Below you will find 16 crystals that contain tungsten. Their volume per atom and formation energy were computed with MACE-MPA-0 in MACE 0.3.16. The mean atomic mass column is not computed by the method. It is fixed by the formula of each crystal.

| crystal | structure | volume per atom (Å³) | mean atomic mass (u) | formation energy (eV/atom) |
|---|---|---|---|---|
| Ti2WMoSi8 | C222 | 13.71 | 50.0 | -0.4864 |
| ZrNb2WN4 | P3m1 | 11.05 | 64.6 | -0.9936 |
| NbW2Si6 | C2/m | 13.79 | 69.9 | -0.4070 |
| CrW2MoC4 | Pmm2 | 9.90 | 70.5 | -0.0231 |
| TiCo6W | P4/mmm | 11.72 | 73.2 | -0.1856 |
| Ta3WSi8 | Immm | 14.21 | 79.3 | -0.3853 |
| Co6RuW | P-6m2 | 11.57 | 79.8 | 0.0411 |
| TaWSi2 | Pmc2_1 | 14.66 | 105.2 | -0.1824 |
| Co5IrW2 | Amm2 | 12.20 | 106.8 | -0.1236 |
| NbNiWMo | F-43m | 15.19 | 107.8 | 0.0884 |
| TiW | P4/mmm | 16.21 | 115.9 | 0.1678 |
| W2C | Pbcn | 12.71 | 126.6 | -0.0717 |
| TaWSi | Ima2 | 15.02 | 131.0 | -0.3801 |
| W4Mo3 | I4mm | 16.26 | 146.2 | 0.3585 |
| NbW2 | CdI2 type | 17.13 | 153.5 | 0.3971 |
| TaW3 | Fm-3m | 16.52 | 183.1 | -0.0844 |

Crystals with a higher mean atomic mass tend to have a larger volume per atom as well, though not in every case. An example that breaks the pattern: Co6RuW (mean atomic mass 79.8 u, volume per atom 11.57 Å³) and Ti2WMoSi8 (mean atomic mass 50.0 u, volume per atom 13.71 Å³). Although the mean atomic mass of Co6RuW is higher, its volume per atom is smaller. NbW2Si6 and CrW2MoC4 have nearly the same mean atomic mass (69.9 u and 70.5 u), but their volume per atom differs clearly: 13.79 Å³ against 9.90 Å³.